**Crystals that contain nitrogen and their calculated mean nearest-neighbour distance, formation energy and density**

For 10 crystals that contain nitrogen, the mean nearest-neighbour distance, formation energy and density given here were obtained from PBEsol calculations carried out with VASP. The mean atomic mass listed in the table is not a result of the calculations but follows directly from the chemical formula.

```
crystal     structure  mean atomic mass (u)  mean nearest-neighbour distance (Å)  formation energy (eV/atom)  density (g/cm³)
Li4Si2PN3        Amm2                    16                               1.8167                     -0.2791             1.61
ScGa4BN6         P3m1                    35                               1.8618                     -0.6753             5.29
Al5Ga3N8           P1                    29                               1.8995                     -1.1817             4.38
GaN          P4_2/mnm                    42                               1.9157                     -0.5700             5.85
ScGa4In3N8         P1                    49                               1.9944                     -0.4857             6.14
GaIn5N6         P-4m2                    61                               2.1128                     -0.0939             6.82
Y2Sc4GaN7        I4mm                    38                               2.1701                     -1.6658             5.18
GaIn3N4          P2/m                    59                               2.2373                      0.1115             8.24
Zr5HfN6         P-6m2                    60                               2.2693                     -1.9286             8.48
Zr4AlN3      P6_3/mmc                    54                               2.3460                     -1.6115             6.46
```

There is a general tendency for the mean atomic mass to be higher in crystals whose density is higher. This is not without exceptions. ScGa4BN6, whose density of 5.29 g/cm³ is higher than that of Y2Sc4GaN7 (5.18 g/cm³), has a mean atomic mass of 35 u, which is lower than the 38 u of Y2Sc4GaN7. Some of the crystals considered here exist only on paper, and calculations of this kind cannot tell whether all of them can be made.